Calculated density and volume per atom for crystals that contain titanium

I calculated the density and volume per atom of 13 crystals that contain titanium with PBE in VASP 6.6.1, and the table below lists the results.

```
crystal	density (g/cm³)	volume per atom (Å³)
TiTa2Co8Ir (Cm)	12.146	12.2
YTiSO2 (P4/mmm)	4.552	14.7
Y2TiCuO6 (P2_1/m)	5.493	11.6
Ti5CN4 (Immm)	5.261	9.7
TiCoNiSi3 (R3m)	4.987	13.9
Zr3TiN2 (Imma)	6.333	15.3
Ba2TiMoO6 (P4/mmm)	6.477	13.2
La2TiFeO6 (P4/mmm)	6.540	12.1
HfTi2NbSi4 (Pmm2)	6.319	15.7
Ti3Al2W3C4 (P3m1)	8.951	12.3
TiAl5 (P-3m1)	3.045	16.6
MgTi2CdO6 (R3)	4.818	11.3
BaTi2PbO6 (P4/mmm)	6.967	12.8
```

In this set the volume per atom does not follow the density in any clear way. The relation I use is simple: the mean atomic mass in u, divided by the volume per atom in Å³, times 1.6605, gives the density in g/cm³. Of all entries, TiTa2Co8Ir comes out with the highest density (12.146 g/cm³), while TiAl5 has the lowest (3.045 g/cm³).